Calculated Poisson's ratio and elastic constant C13 for crystals of space group I4/mmm

Below are 9 crystals of space group I4/mmm. For each, the Poisson's ratio and elastic constant C13 were calculated with MACE-MPA-0, using MACE.

| crystal | Poisson's ratio | C13 (GPa) |
|---|---|---|
| Co2Ni3Si10 | 0.347 | 159.12 |
| TaPd3 | 0.317 | 175.59 |
| LaY3P4 | 0.224 | 31.19 |
| Ni3Cu4 | 0.323 | 133.15 |
| Mn3Ga2Co6Si | 0.274 | 148.92 |
| VAl3 | 0.229 | 55.52 |
| Fe5Ni4 | 0.341 | 150.25 |
| HfW2N3 | 0.373 | 217.48 |
| ThCo2Si2 | 0.272 | 104.90 |

The elastic constant C13 reaches its maximum for HfW2N3 and its minimum for LaY3P4. The two values are 217.48 GPa and 31.19 GPa. The Poisson's ratio and the elastic constant C13 tend to rise together. Where the Poisson's ratio is higher, the elastic constant C13 is mostly higher too. Not every pair follows this. Fe5Ni4 has a Poisson's ratio of 0.341, and TaPd3 one of 0.317. The elastic constant C13 of Fe5Ni4 is lower, however, at 150.25 GPa compared with 175.59 GPa.